**Calculated mean nearest-neighbour distance and elastic constant C12 of crystals with the bcc structure**

Calculated with optB86b-vdW in VASP, the mean nearest-neighbour distance and elastic constant C12 of 10 crystals with the bcc structure are collected in the table below.

<table>
<tr><th>crystal</th><th>mean nearest-neighbour distance (Å)</th><th>C12 (GPa)</th></tr>
<tr><td>Na</td><td>3.619</td><td>7</td></tr>
<tr><td>In</td><td>3.265</td><td>39</td></tr>
<tr><td>Ag</td><td>2.819</td><td>108</td></tr>
<tr><td>Ti</td><td>2.791</td><td>119</td></tr>
<tr><td>Nb</td><td>2.861</td><td>141</td></tr>
<tr><td>Au</td><td>2.833</td><td>161</td></tr>
<tr><td>Ta</td><td>2.856</td><td>168</td></tr>
<tr><td>Mo</td><td>2.724</td><td>170</td></tr>
<tr><td>W</td><td>2.739</td><td>211</td></tr>
<tr><td>Mn</td><td>2.398</td><td>282</td></tr>
</table>

The elastic constant C12 ranges from 7 GPa for Na to 282 GPa for Mn. The elastic constant C12 and the mean nearest-neighbour distance tend to move in opposite directions: crystals with a higher elastic constant C12 mostly show a smaller mean nearest-neighbour distance. Compare Ta and Ti. Although the elastic constant C12 of Ta is higher (168 GPa against 119 GPa), its mean nearest-neighbour distance (2.856 Å) is larger than the 2.791 Å of Ti.